The table below lists the mean nearest-neighbour distance, surface energy and density of states near the Fermi level of 10 films with (10-10) faces. I calculated all values with PBEsol in GPAW 26.7.0.

```
crystal          crystal structure    film  mean nearest-neighbour distance (Å)  surface energy (J/m²)  DOS within 0.2 eV of the Fermi level (states/eV per atom)
Hf(10-10)                      hcp  13.7 Å                                 3.06                   2.06                                                        1.2
Hf2TiC3(10-10)               P-3m1  11.1 Å                                 2.15                   4.17                                                        0.4
Nb2CN(10-10)                 P-3m1   7.8 Å                                 2.14                   2.66                                                        0.5
In(10-10)                      hcp   5.8 Å                                 3.12                   0.39                                                        0.5
NbW2(10-10)              CdI2 type   3.9 Å                                 2.48                   3.58                                                        1.1
Mg2Cu3Si(10-10)           P6_3/mmc   8.6 Å                                 2.52                   1.38                                                        0.3
VP(10-10)                NiAs type   5.3 Å                                 2.34                   1.87                                                        1.0
ScTe(10-10)              NiAs type  14.0 Å                                 2.86                   0.72                                                        0.7
V2C(10-10)               CdI2 type   7.5 Å                                 1.98                   3.58                                                        1.1
Ta2GaC(10-10)             P6_3/mmc  10.7 Å                                 2.29                   3.13                                                        0.5
```

The surface energy and the mean nearest-neighbour distance largely move against each other: the higher the one, the smaller the other, as a rule. NbW2(10-10) and Nb2CN(10-10) break the pattern. With 3.58 J/m², NbW2(10-10) has the higher surface energy (against 2.66 J/m² for Nb2CN(10-10)), while its mean nearest-neighbour distance of 2.48 Å is larger than the 2.14 Å of Nb2CN(10-10). If I sort the table by surface energy, Hf2TiC3(10-10) comes out on top at 4.17 J/m² and In(10-10) at the bottom at 0.39 J/m².